Point defects in crystals that contain tantalum: maximum shift of a host atom, outward shift of the neighbours and defect formation energy

For 13 point defects in crystals that contain tantalum I computed the maximum shift of a host atom, outward shift of the neighbours and defect formation energy with PET-OMat-S in UPET 0.3.1, and the results are collected in the table below.

| crystal | crystal structure | defect | max. shift of a host atom (Å) | mean outward shift of neighbours (Å) | defect formation energy (eV) |
|---|---|---|---|---|---|
| TiTaNbC3 | I4mm | Ti-on-Nb antisite, cell of 30 atoms | 0.03 | −0.029 | −0.88 |
| TaNb2Al12Mo | Pmmm | Mo-on-Nb antisite, cell of 32 atoms | 0.03 | −0.010 | 0.52 |
| TiTaSi4 | F222 | Ti-on-Si antisite (10-fold site), cell of 36 atoms | 0.12 | 0.028 | 0.69 |
| TaFe2 | cubic Laves | Ta-on-Fe antisite, cell of 24 atoms | 0.07 | 0.070 | 1.62 |
| Ta2NbAl9 | C2/m | Ta vacancy, cell of 35 atoms | 0.16 | −0.033 | 2.03 |
| TaCo6Mo | P4/mmm | Co vacancy (next to 8 Co and 4 Mo), cell of 31 atoms | 0.06 | −0.021 | 2.20 |
| Ta4Zn5 | I4/mmm | Ta vacancy, cell of 26 atoms | 0.23 | −0.046 | 2.21 |
| TaWMoP3 | Amm2 | P vacancy (next to 2 Mo and 4 Ta), cell of 29 atoms | 0.07 | −0.005 | 3.51 |
| Ta3NbC4 | Cmmm | Ta vacancy (site 1 of 2), cell of 31 atoms | 0.08 | 0.025 | 3.73 |
| Ta2Nb4AsP5 | Cm | P vacancy (site 2 of 5), cell of 35 atoms | 0.05 | 0.011 | 4.13 |
| Ta2Nb2AsP3 | Cm | P vacancy (site 3 of 3), cell of 23 atoms | 0.07 | 0.014 | 4.36 |
| TaCu3S4 | P-43m | Cu-on-Ta antisite, cell of 32 atoms | 0.08 | −0.041 | 4.91 |
| Sr2TaAlO6 | Fm-3m | Sr vacancy, cell of 39 atoms | 0.07 | 0.065 | 7.85 |

Of all the entries, the Sr vacancy in Sr2TaAlO6 shows the highest defect formation energy (7.85 eV) and the Ti-on-Nb antisite in TiTaNbC3 the lowest (−0.88 eV). In this table the defect formation energy and the maximum shift of a host atom show no clear relation to each other. The Co vacancy in TaCo6Mo and the Ta vacancy in Ta4Zn5 have nearly the same defect formation energy (2.20 eV and 2.21 eV), yet their maximum shift of a host atom differs clearly, at 0.06 Å and 0.23 Å.

These are neutral defects, and the energies assume that atoms are exchanged with the pure elements.